## Formation energy, net spin moment per atom and volume per atom of crystals of space group C2/m

We ran PBE+U calculations in VASP 6.6.1 for 7 crystals of space group C2/m. The table shows the resulting formation energy, net spin moment per atom and volume per atom.

\begin{tabular}{lrrr}
\hline
crystal & formation energy (eV/atom) & net moment per atom (μB) & volume per atom (Å³) \\
\hline
Ca2Fe3O5 & -2.150 & 0.0 & 12.4 \\
Na2ScCoF7 & -3.308 & 0.0 & 13.9 \\
Na2V2NiF14 & -2.670 & 0.1 & 13.8 \\
Zr2FeAuF11 & -3.308 & 0.3 & 15.8 \\
Li2V6O13 & -2.431 & 0.3 & 11.7 \\
RbKMn2F8 & -2.951 & 0.3 & 15.5 \\
CsKMnF5 & -2.959 & 0.5 & 18.3 \\
\hline
\end{tabular}

Compare the volume per atom and formation energy columns. Mostly, where the volume per atom is larger, the formation energy is lower. Not all crystals follow it. CsKMnF5 has a larger volume per atom than Na2ScCoF7, 18.3 Å³ versus 13.9 Å³. Its formation energy, however, is higher: -2.959 eV/atom versus -3.308 eV/atom. The volume per atom spans from 11.7 Å³ for Li2V6O13 to 18.3 Å³ for CsKMnF5.

These calculations do not show whether all of these crystals can be made. Some exist only on paper.